### Crystals of space group R3m: elastic constant C33, Debye temperature and Poisson's ratio

The following table gathers 7 crystals of space group R3m. For each of them, the elastic constant C33, Debye temperature and Poisson's ratio were obtained by calculation with PET-OMat-S in UPET 0.3.1.

| crystal | C33 (GPa) | elastic Debye temperature (K) | Poisson's ratio |
|---|---|---|---|
| Co7W3Mo3 | 444.4 | 436 | 0.285 |
| Hf2TiNb2N5 | 370.7 | 520 | 0.300 |
| Al4InSb5 | 91.3 | 250 | 0.266 |
| In2Au2SnSb | 73.2 | 95 | 0.451 |
| AlGaBi2 | 73.2 | 185 | 0.260 |
| MnCdSe2 | 69.0 | 180 | 0.371 |
| HgCdTe2 | 58.4 | 145 | 0.322 |

- The highest Debye temperature in the table belongs to Hf2TiNb2N5 (520 K), the lowest to In2Au2SnSb (95 K).
- Crystals with a higher Debye temperature tend to have a higher elastic constant C33 as well, though the rule is not without exceptions.
- Exceptions exist, and MnCdSe2 and In2Au2SnSb provide one. Although MnCdSe2 has the higher Debye temperature of the two, 180 K against 95 K, its elastic constant C33 of 69.0 GPa is lower than that of In2Au2SnSb, 73.2 GPa.